Maximum gap near the Fermi level and change in volume per atom of point defects in crystals that contain silicon

The table below covers 18 point defects in crystals that contain silicon. The maximum gap near the Fermi level and change in volume per atom in it were calculated with r2SCAN, using VASP 6.6.1.

| crystal | crystal structure | defect | max. gap near the Fermi level (eV) | change in volume (%) |
|---|---|---|---|---|
| Al2SiO5 | Pnma | Y-doped, cell of 32 atoms | 5.579 | 6.7 |
| Si3Ge3N8 | P3 | Sn-doped, cell of 28 atoms | 3.610 | 2.5 |
| Si5SnC6 | R3 | P-doped, cell of 48 atoms | 2.580 | 2.4 |
| AlAgSiO4 | I-4 | B-doped, cell of 35 atoms | 2.566 | -3.7 |
| Ge2SiN4 | P2_1/m | 6.25% O | 2.521 | 1.5 |
| SiGe3C4 | P-43m | In-doped, cell of 32 atoms | 1.848 | 3.1 |
| Si3Ge2 | Imm2 | Sb-doped, cell of 30 atoms | 0.637 | 1.4 |
| Si6Ge | R3m | As-doped, cell of 42 atoms | 0.619 | -0.2 |
| SiGe | wurtzite | C-doped, cell of 48 atoms | 0.587 | -2.8 |
| SrGaSiH | P3m1 | Ge-doped, cell of 36 atoms | 0.540 | -0.1 |
| HfSiC2 | P3m1 | As-doped, cell of 32 atoms | 0.489 | 4.0 |
| Si | P6_3/mmc | In-doped, cell of 36 atoms | 0.474 | 1.5 |
| Si3Ge | P-3m1 | Sn-doped, cell of 32 atoms | 0.452 | 1.6 |
| ZnCuAgSiTe4 | I-4 | Ga-doped, cell of 32 atoms | 0.413 | 0.3 |
| Mg4SiSnO8 | F-43m | 12.5% P | 0.370 | 12.1 |
| Ag2SiTe3 | Cmc2_1 | Pb-doped, cell of 36 atoms | 0.353 | 1.6 |
| Si6SnC7 | R3m | 4.76% B | 0.246 | 0.5 |
| Si7Ge4Sn | Cm | In-doped, cell of 36 atoms | 0.221 | 1.3 |

For maximum gap near the Fermi level and change in volume per atom, there's no clear pattern across the table. For maximum gap near the Fermi level, the two ends are Y-doped Al2SiO5 at 5.579 eV and In-doped Si7Ge4Sn at 0.221 eV. Averaged over the 3 crystals that contain oxygen, the maximum gap near the Fermi level is 2.838 eV, while the others come to 1.039 eV.